**Computed values of lattice parameter a and density of states near the Fermi level: crystals of space group R3m that contain nitrogen**

Values of lattice parameter a and density of states near the Fermi level are given for 12 crystals of space group R3m that contain nitrogen. All were calculated with r2SCAN in the unnamed code.

```
crystal	a (Å)	DOS within 0.2 eV of the Fermi level (states/eV per atom)
WMoN	2.8765	0.52
TiCrCN	3.0141	0.36
TiMoCN	3.0309	0.37
TiTaCN	3.0812	0.33
Zr2HfTi2N5	3.1456	0.36
HfTaCN	3.1788	0.29
ZrTaCN	3.1971	0.29
ZrMoSiN	3.2371	0.69
Ga2SbN	3.6749	0.27
GaInSbN	3.8988	0.15
Al4Sb2PN	3.9384	0.09
AlGa4Sb4N	4.1340	0.10
```

The table shows a tendency for the density of states near the Fermi level to be lower in crystals whose lattice parameter a is larger. An exception is ZrMoSiN: its lattice parameter a is larger than that of TiTaCN (3.2371 Å against 3.0812 Å), but its density of states near the Fermi level is higher (0.69 states/eV per atom against 0.33 states/eV per atom). Al4Sb2PN has the lowest density of states near the Fermi level in the table, at 0.09 states/eV per atom. The highest density of states near the Fermi level, 0.69 states/eV per atom, is found for ZrMoSiN. ZrTaCN and ZrMoSiN have nearly the same lattice parameter a (3.1971 Å and 3.2371 Å), but their density of states near the Fermi level differs clearly: 0.29 states/eV per atom and 0.69 states/eV per atom. Among the 3 crystals that contain molybdenum, the density of states near the Fermi level averages 0.53 states/eV per atom. The other crystals average 0.25 states/eV per atom.